The work function and surface energy of 8 films with (110) faces were calculated with PBE in VASP and are listed below.

| crystal | crystal structure | film | work function (eV) | surface energy (J/m²) |
|---|---|---|---|---|
| CeS(110) | rock salt | 4.0 Å | 2.56 | 1.21 |
| Ti3CoPd2Ge3(110) | Amm2 | 3.5 Å | 4.17 | 1.71 |
| MnFeNi(110) | I4mm | 5.2 Å | 4.35 | 2.08 |
| NiH(110) | rock salt | 5.3 Å | 4.57 | 1.50 |
| Fe2PdPt(110) | P4/mmm | 5.8 Å | 4.77 | 1.94 |
| WMoSi4(110) | Cmme | 7.9 Å | 4.79 | 2.43 |
| Al2CoRh(110) | P4/mmm | 8.3 Å | 4.84 | 1.97 |
| IrTe2(110) | C2/m | 9.3 Å | 4.91 | 0.92 |

No clear link between work function and surface energy is visible here. IrTe2(110) has the largest work function in the table, 4.91 eV, and CeS(110) the smallest, 2.56 eV.